Below you will find 9 crystals that contain sulfur, together with their band gaps. These numbers were calculated using PySCF 2.15.1 and HSE06. Before these calculations, the crystal structures were relaxed with a different method, r2SCAN+rVV10. Bear in mind that the mean atomic mass needs no calculation of this kind, since it comes straight from the formula.

```
crystal           band gap (eV)  mean atomic mass (u)
GeS (Pnma)                 1.72                  52.3
PbS (Cmcm)                 1.56                 119.6
Ge4TeSe2S (Pm)             1.17                  76.0
Ge4TeSeS2 (Pm)             1.10                  70.2
Mo2TeSe2S (P3m1)           0.89                  84.9
Ge4Te2SeS (Pm)             0.88                  82.1
PbS (P6_3mc)               0.78                 119.6
SnPbSeS (P-6m2)            0.59                 109.2
TiS2 (CdI2 type)           0.59                  37.3
```

If you compare the mean atomic mass with the band gap, you will not find any clear pattern here.